**Shear modulus and isotopically pure lattice thermal conductivity at 300 K of crystals of space group I-42m from calculation**

Here you find 14 crystals of space group I-42m with their shear modulus and isotopically pure lattice thermal conductivity at 300 K, each calculated with PET-OMAD-S in UPET 0.3.1.

```
crystal     shear modulus (GPa)  lattice thermal conductivity at 300 K, single isotopes (W/(m K))
MgAg2SnSe4                 14.1                                                              0.70
CdAg2GeSe4                 14.4                                                              0.69
InCd2AgSe4                 15.0                                                              3.15
CdAg2SiSe4                 15.3                                                              0.63
TlCd2AgSe4                 15.5                                                              3.67
AlAgHg2Se4                 15.9                                                              0.56
Cu3SbTe4                   17.1                                                              3.10
GaCd2AgSe4                 17.2                                                              2.71
MgAg2SnS4                  17.6                                                              1.53
Zn2AlAgSe4                 23.7                                                              3.82
Zn2AlCuS4                  33.8                                                             14.54
Al4SbAs3                   34.8                                                             36.48
Al4SbAsP2                  36.3                                                             31.30
Al4As3P                    37.4                                                             40.52
```

Al4As3P has the highest isotopically pure lattice thermal conductivity at 300 K in the table, 40.52 W/(m K), and AlAgHg2Se4 has the lowest, 0.56 W/(m K). Sort the table by shear modulus, and the isotopically pure lattice thermal conductivity at 300 K mostly increases along with it. MgAg2SnS4 and TlCd2AgSe4 go against the tendency. The shear modulus of MgAg2SnS4 is higher (17.6 GPa, compared with 15.5 GPa), and still its isotopically pure lattice thermal conductivity at 300 K is lower: 1.53 W/(m K) compared with 3.67 W/(m K). Go down the group in GaCd2AgSe4 2.71 W/(m K), InCd2AgSe4 3.15 W/(m K), TlCd2AgSe4 3.67 W/(m K), and the isotopically pure lattice thermal conductivity at 300 K increases each time.